Results for crystals of three elements: net spin moment per atom, volume per atom and density

Below are the net spin moment per atom, volume per atom and density of 7 crystals of three elements. All values were calculated at the r2SCAN level with VASP.

| crystal | net moment per atom (μB) | volume per atom (Å³) | density (g/cm³) |
|---|---|---|---|
| Zr2TiGe (Heusler) | 0.00 | 19.29 | 6.5 |
| Ga2CoIr (P4/mmm) | 0.17 | 13.02 | 12.5 |
| MnSe2O6 (P2_1/c) | 0.33 | 13.91 | 4.1 |
| Cs2ReCl6 (Fm-3m) | 0.33 | 30.89 | 4.0 |
| Y2Ru2O7 (Fd-3m) | 0.36 | 11.93 | 6.2 |
| SrRuO3 (Imma) | 0.40 | 12.19 | 6.4 |
| ZnCr2O4 (spinel) | 0.86 | 10.40 | 5.3 |

Of the crystals listed, Cs2ReCl6 has the largest volume per atom, at 30.89 Å³, while ZnCr2O4 has the smallest, at 10.40 Å³. Crystals with a larger volume per atom tend to have a smaller net spin moment per atom, although the trend is not strict. Compare Cs2ReCl6 with Ga2CoIr. The volume per atom is 30.89 Å³ for Cs2ReCl6 and 13.02 Å³ for Ga2CoIr, so it is larger for Cs2ReCl6, yet the net spin moment per atom of Cs2ReCl6, 0.33 μB, is larger than the 0.17 μB of Ga2CoIr. The 4 crystals that contain oxygen have a mean volume per atom of 12.11 Å³, against 21.07 Å³ for the others.